### Results for crystals of space group P-4m2 that contain nitrogen: lattice parameter a, elastic constant C11 and longitudinal speed of sound

We ran PBEsol calculations in Quantum ESPRESSO 7.5 for 7 crystals of space group P-4m2 that contain nitrogen. The table gives the resulting lattice parameter a, elastic constant C11 and longitudinal speed of sound for each of them.

```
crystal,a (Å),C11 (GPa),longitudinal speed of sound (km/s)
ScAlN2,3.25,297,8.553
ScInN2,3.49,233,6.154
YInN2,3.65,198,5.374
Ga2AsN,3.59,158,5.457
ScGaN2,3.31,279,7.045
ScIn5N6,3.51,228,5.643
Al3BP2N2,3.32,302,9.688
```

On the whole, a higher elastic constant C11 tends to come with a higher longitudinal speed of sound. This does not hold for YInN2 and Ga2AsN. The elastic constant C11 of YInN2 is higher (198 GPa against 158 GPa), but its longitudinal speed of sound of 5.374 km/s is lower than the 5.457 km/s of Ga2AsN.

Splitting the table helps here: the 3 crystals that contain indium have an average longitudinal speed of sound of 5.724 km/s, the other crystals one of 7.686 km/s. The series ScAlN2 8.553 km/s, ScGaN2 7.045 km/s, ScInN2 6.154 km/s shows a steady drop in the longitudinal speed of sound as the element moves down the group. Al3BP2N2 has the highest longitudinal speed of sound of all entries (9.688 km/s), while YInN2 has the lowest (5.374 km/s).